**Band gaps computed for crystals that contain tellurium**

Listed below are the band gaps of 11 crystals that contain tellurium, as calculated using PBE+D3(BJ) and the GPAW 26.7.0 code. Structural relaxation had been carried out beforehand using PBE. The mean atomic mass is not a calculated quantity but follows directly from the chemical formula.

```
crystal,mean atomic mass (u),band gap (eV)
RbCd2AsTe (I-4m2),102.6,0.0
ZnHg2Te3 (Imm2),141.6,0.0
Zn2TeS (P-4m2),72.6,0.9
MgTe2 (Pa-3),93.2,1.1
CdSnTe3 (R3m),122.8,0.0
KNa2Te3 (P-62m),78.0,0.0
MgCdTeS (R3m),74.1,0.7
Zn2CdHgTe4 (P-42m),119.3,0.3
MgTe (wurtzite),76.0,2.4
ZnCd2Te3 (P6_3mc),112.2,0.6
TeO2 (P2_12_12_1),53.2,2.9
```

Separating the 5 crystals that contain cadmium from the others gives mean values of the band gap of 0.3 eV and 1.2 eV, respectively. For most of the crystals, a larger band gap goes together with a lower mean atomic mass. Not all crystals follow this pattern. The band gap is larger for ZnCd2Te3 (0.6 eV) than for KNa2Te3 (0.0 eV), whereas the mean atomic mass of ZnCd2Te3 (112.2 u) is higher than that of KNa2Te3 (78.0 u). Another departure concerns MgTe2, whose band gap of 1.1 eV exceeds the 0.7 eV of MgCdTeS, while its mean atomic mass of 93.2 u is higher than the 74.1 u obtained for MgCdTeS.

Band gaps calculated with PBE+D3(BJ) are usually smaller than measured ones.